## Maximum gap near the Fermi level and maximum atomic spin moment of vanadium-doped crystals

Here are 9 vanadium-doped crystals with their maximum gap near the Fermi level and maximum atomic spin moment. The values were calculated with r2SCAN, using VASP 6.6.1. Before these calculations, the structures were relaxed with PBE, which is a different method from the one used for the values here.

```
crystal     crystal structure                                                               defect  max. gap near the Fermi level (eV)  max. spin moment of an atom (μB)
Ti2Pt2SiGe                R3m  V-doped, −0.8% biaxial strain in the (0001) plane, cell of 24 atoms                                 0.3                               1.5
HfSnO4               I4_1/amd                                            V-doped, cell of 24 atoms                                 0.8                               1.0
TiSiO4                   Pnc2                                            V-doped, cell of 24 atoms                                 0.9                               1.0
BaSnO3       cubic perovskite                                            V-doped, cell of 40 atoms                                 1.8                               1.0
Si2GeN4                 I-42d                                            V-doped, cell of 28 atoms                                 1.1                               1.0
Li6Hf2O7                 C2/c                                            V-doped, cell of 30 atoms                                 1.4                               1.0
Ge3N4                  P6_3/m                                            V-doped, cell of 28 atoms                                 1.1                               1.0
Li2Si2O5                 Ccc2                                            V-doped, cell of 36 atoms                                 2.4                               1.0
Na2WO4                 spinel                                            V-doped, cell of 28 atoms                                 3.8                               0.2
```

On the whole, the maximum gap near the Fermi level goes down as the maximum atomic spin moment goes up: where the maximum atomic spin moment is larger, the maximum gap near the Fermi level is mostly smaller.